For 16 films that contain arsenic, the work function and surface energy were calculated with PBEsol using CP2K, and the values are given below.

\begin{tabular}{lrrrr}
\hline
crystal & crystal structure & film & work function (eV) & surface energy (J/m²) \\
\hline
SrFe2As2(101) & I4/mmm & 7.4 Å & 3.474 & 1.3 \\
SrPdAs(11-20) & P6\_3/mmc & 4.2 Å & 3.787 & 1.0 \\
ZrRuAs(10-10) & P-62m & 5.7 Å & 3.825 & 2.3 \\
NbAs(110) & I4\_1md & 6.1 Å & 3.979 & 2.1 \\
Mo5As4(110) & I4/m & 6.8 Å & 4.182 & 1.2 \\
YScAs2(110) & P4/mmm & 5.6 Å & 4.222 & 0.8 \\
Ga5Sb4As(100) & I-4 & 4.8 Å & 4.299 & 0.8 \\
Hg2As3I(001) & C2/c & 16.6 Å & 4.347 & 0.6 \\
CaCo2As2(101) & I4/mmm & 7.4 Å & 4.413 & 1.3 \\
Ti2AlPt2As(100) & Pmn2\_1 & 7.7 Å & 4.430 & 2.0 \\
Ta2AsP(010) & Imm2 & 10.2 Å & 4.809 & 2.8 \\
TaNbAs2(010) & Imm2 & 6.9 Å & 4.830 & 2.4 \\
NiRhAs(100) & P4/nmm & 7.1 Å & 4.862 & 1.8 \\
CoNiAs2(001) & Pnnm & 7.2 Å & 4.864 & 1.4 \\
RhAs2(001) & P2\_1/c & 8.4 Å & 4.942 & 1.2 \\
AlAs(001) & rock salt & 7.9 Å & 5.062 & 0.6 \\
\hline
\end{tabular}

The work function does not follow the surface energy in any clear way here.